This brief covers 15 crystals that contain copper. The maximum atomic spin moment, degree of spin polarisation near the Fermi level and density of states near the Fermi level in the table come from my r2SCAN+rVV10 calculations in VASP. The geometries come from an earlier relaxation with r2SCAN. Mean atomic masses come from the chemical formulas and are not part of the computed results.

```
crystal             max. spin moment of an atom (μB)  degree of spin polarisation (%)  mean atomic mass (u)  DOS within 0.2 eV of the Fermi level (states/eV per atom)
CoCu3 (Cu3Au type)                              1.79                            40.85                    62                                                        0.4
Ti2Nb2Cu5Ag (P4mm)                              0.34                             2.77                    71                                                        0.6
CuSnO3 (R32)                                    0.65                           100.00                    46                                                        0.5
Zn2CdCuO4 (P3m1)                                0.63                            96.29                    46                                                        0.2
In2CuSnO6 (P-6m2)                               0.71                            49.73                    51                                                        0.1
Ti2Cu5AgMo2 (P4mm)                              0.33                             3.96                    71                                                        0.4
Al2Ni2Cu3Ag3 (Pm)                               0.54                            28.65                    69                                                        0.5
Al4CoCu2Pt (Cmmm)                               1.12                             1.78                    61                                                        0.2
Ti2Ta2Cu5Ag (P4mm)                              0.35                             5.44                    88                                                        0.6
CuSnO3 (R-3)                                    0.66                           100.00                    46                                                        0.6
RbCuCl3 (P6_3/mmc)                              0.56                            99.99                    51                                                        0.6
Ti2Cu5AgW2 (P4mm)                               0.32                             9.03                    89                                                        0.4
CdCuSiGeO6 (R3)                                 0.64                           100.00                    37                                                        0.3
BaCuO2 (Pmma)                                   0.53                            24.08                    58                                                        0.3
Al2Ni2Cu3Pt3 (Pm)                               0.81                            27.38                    95                                                        0.5
```

For the 4 entries that contain titanium, the mean degree of spin polarisation near the Fermi level comes to 5.30 %. For the others it is 60.80 %. On the whole, a higher mean atomic mass mostly comes with a lower degree of spin polarisation near the Fermi level here. Compare Al2Ni2Cu3Pt3 with Al4CoCu2Pt: Al2Ni2Cu3Pt3 has the higher mean atomic mass (95 u versus 61 u), but a degree of spin polarisation near the Fermi level (27.38 %) that is higher than that of Al4CoCu2Pt (1.78 %).